# Calculated substitution energy, distance to the site's neighbours and maximum gap near the Fermi level for indium-doped crystals

Calculations with r2SCAN in the unnamed plane-wave code gave the substitution energy, distance to the site's neighbours and maximum gap near the Fermi level of 14 indium-doped crystals shown in the table.

| crystal | crystal structure | defect | substitution energy (eV) | mean distance to neighbours (Å) | max. gap near the Fermi level (eV) |
|---|---|---|---|---|---|
| IrSnSe | P2_1/c | In-doped, cell of 36 atoms | 0.663 | 2.7373 | 0.477 |
| SiGe | zinc blende | In-doped, cell of 54 atoms | 0.991 | 2.5518 | 0.617 |
| MgZn3Cd2O6 | Cm | In-doped, cell of 36 atoms | −0.655 | 2.0674 | 0.851 |
| GaAs | zinc blende | In-doped, cell of 54 atoms | 0.328 | 2.5861 | 0.890 |
| MgZnCd2TeS3 | Pm | In-doped, cell of 32 atoms | 1.266 | 2.6890 | 1.370 |
| Al4C3 | R-3m | In-doped, cell of 63 atoms | 2.255 | 2.0643 | 1.764 |
| ZnH4SeN2 | P2_1 | In-doped, cell of 32 atoms | 1.648 | 2.3711 | 1.886 |
| MgCu2SiS4 | Pmn2_1 | In-doped, cell of 32 atoms | 0.878 | 2.4422 | 2.055 |
| CuBC4N4 | P-43m | In-doped, cell of 40 atoms | 4.659 | 2.0709 | 2.491 |
| BeAg2SiS4 | I-4 | In-doped, cell of 40 atoms | 1.327 | 2.4440 | 2.523 |
| Si3Ge3N8 | Imm2 | In-doped, cell of 28 atoms | 2.864 | 2.0364 | 2.815 |
| Ba2ZrTiO6 | Pmm2 | In-doped, cell of 40 atoms | 6.591 | 2.1638 | 3.148 |
| TiZnO3 | R3c | In-doped, cell of 40 atoms | 1.234 | 2.1675 | 3.175 |
| MgWO4 | P2/c | In-doped, cell of 24 atoms | 4.131 | 2.1635 | 3.624 |

Substitution energy: maximum 6.591 eV for In-doped Ba2ZrTiO6, minimum −0.655 eV for In-doped MgZn3Cd2O6. The data show a general tendency for maximum gap near the Fermi level to increase as substitution energy increases. In-doped Al4C3 departs from the tendency relative to In-doped TiZnO3: substitution energy 2.255 eV against 1.234 eV, maximum gap near the Fermi level 1.764 eV against 3.175 eV. Its maximum gap near the Fermi level is thus smaller although its substitution energy is higher.